**Computed band gaps for a set of crystals that contain zinc**

The following table gives calculated values for the band gaps of 13 crystals that contain zinc. The calculations were carried out in GPAW 26.7.0 with HSE06@PBE. The geometry of each crystal was fixed in advance by a relaxation with PBE. The mean atomic mass given in the table is not a result of the calculations. It follows directly from the chemical formula.

| crystal | structure | band gap (eV) | mean atomic mass (u) |
|---|---|---|---|
| ZnCdTeSe | Ima2 | 1.051 | 96 |
| ZnHgSeS | P3m1 | 1.104 | 94 |
| ZnCd4HgS6 | Cm | 1.672 | 76 |
| MgZn2Te3 | P3m1 | 1.970 | 90 |
| Mg2Zn2Te3Se | Pmm2 | 2.013 | 80 |
| Zn2Cd2SeS3 | P3m1 | 2.026 | 66 |
| ZnCd2S3 | I-4m2 | 2.196 | 64 |
| Zn3Se2S | Imm2 | 2.355 | 64 |
| MgZn3Se2S2 | P3m1 | 2.441 | 55 |
| Mg3Zn3TeSe3S2 | P31m | 2.550 | 58 |
| ZnO | Pm-3n | 2.723 | 41 |
| Zn4SiGeSn2O12 | R3 | 3.262 | 40 |
| Mg5ZnO6 | P31m | 4.560 | 24 |

The band gap ranges from 1.051 eV for ZnCdTeSe to 4.560 eV for Mg5ZnO6. Broadly speaking, the band gap decreases as the mean atomic mass increases in this set, so that a higher mean atomic mass generally means a smaller band gap. The trend does not hold for MgZn2Te3 and ZnCd4HgS6. Although the mean atomic mass of MgZn2Te3 is higher (90 u compared with 76 u), its band gap of 1.970 eV is larger than the 1.672 eV of ZnCd4HgS6. It is useful to divide the table into two groups. For the 3 crystals that contain oxygen, the mean band gap is 3.515 eV. For the other crystals it is 1.938 eV.